Below are shear modulus, Debye temperature and volume per atom of 10 crystals of two elements. None of the values is measured. They were computed in UPET with PET-OMAD-S. Mean atomic mass is derived from the formula. It is not an output of the calculations.

\begin{tabular}{lrrrr}
\hline
crystal & shear modulus (GPa) & elastic Debye temperature (K) & mean atomic mass (u) & volume per atom (Å³) \\
\hline
AlMo (Cmmm) & 78.6 & 458.61 & 61.47 & 14.9 \\
MgO (zinc blende) & 49.6 & 613.76 & 20.15 & 12.0 \\
NiCu3 (Cu3Au type) & 57.5 & 371.89 & 62.33 & 11.0 \\
W2C (CdI2 type) & 114.5 & 374.90 & 126.56 & 12.4 \\
Al5Ag3 (P4/mmm) & 22.9 & 262.83 & 57.31 & 16.2 \\
HfP (rock salt) & 65.1 & 328.08 & 104.73 & 17.4 \\
ZnSe (wurtzite) & 29.0 & 274.91 & 72.18 & 22.4 \\
Ni4Mo (I4/m) & 93.0 & 459.30 & 66.14 & 11.2 \\
YZn (CsCl type) & 30.3 & 269.77 & 77.14 & 21.8 \\
PtBi2 (Pa-3) & 27.4 & 163.23 & 204.35 & 25.3 \\
\hline
\end{tabular}

The Debye temperature and the shear modulus tend to rise together. Crystals with a higher Debye temperature mostly have a higher shear modulus. MgO and W2C form an exception. MgO has a higher Debye temperature (613.76 K against 374.90 K). Its shear modulus is lower all the same (49.6 GPa against 114.5 GPa). NiCu3 and W2C have nearly the same Debye temperature: 371.89 K and 374.90 K. Their shear moduli differ clearly: 57.5 GPa and 114.5 GPa.